This table covers 10 bismuth-doped crystals. For each, it gives the distance to the site's neighbours, change in volume per atom and maximum atomic spin moment. We calculated them with r2SCAN in VASP.

```
crystal,crystal structure,defect,mean distance to neighbours (Å),change in volume (%),max. spin moment of an atom (μB)
SiO2,I-42d,"Bi-doped, cell of 48 atoms",2.1023,2.97,0.2
Si3Ge3N8,C2,"Bi-doped, cell of 28 atoms",2.1699,6.26,0.2
WSnO5,C2,"Bi-doped, cell of 28 atoms",2.2107,2.67,0.2
SrSnB2O6,R-3,"Bi-doped, cell of 40 atoms",2.2240,2.62,0.2
VO2,P4_2/mnm,"Bi-doped, cell of 24 atoms",2.2319,7.12,1.1
Hf2CN4,P-3m1,"Bi-doped, cell of 28 atoms",2.2372,2.66,0.1
HfSiC2,R3m,"Bi-doped, +2.25% biaxial strain in the (0001) plane, cell of 28 atoms",2.2859,1.25,0.1
HfVO4,Pmn2_1,"Bi-doped, cell of 24 atoms",2.2919,7.42,1.0
Rb2MnF4,I4/mmm,"Bi-doped, cell of 28 atoms",2.3766,7.54,4.6
Rb2PtCl4,P4/mmm,"Bi-doped, cell of 28 atoms",2.7221,2.40,0.4
```

There is a trend between the maximum atomic spin moment and the change in volume per atom. Crystals with a larger maximum atomic spin moment mostly show a larger change in volume per atom. Bi-doped Rb2PtCl4 and Bi-doped SiO2 go against this trend. Bi-doped Rb2PtCl4 has the larger maximum atomic spin moment of the two, 0.4 μB against 0.2 μB. Yet its change in volume per atom is smaller: 2.40 % against 2.97 %.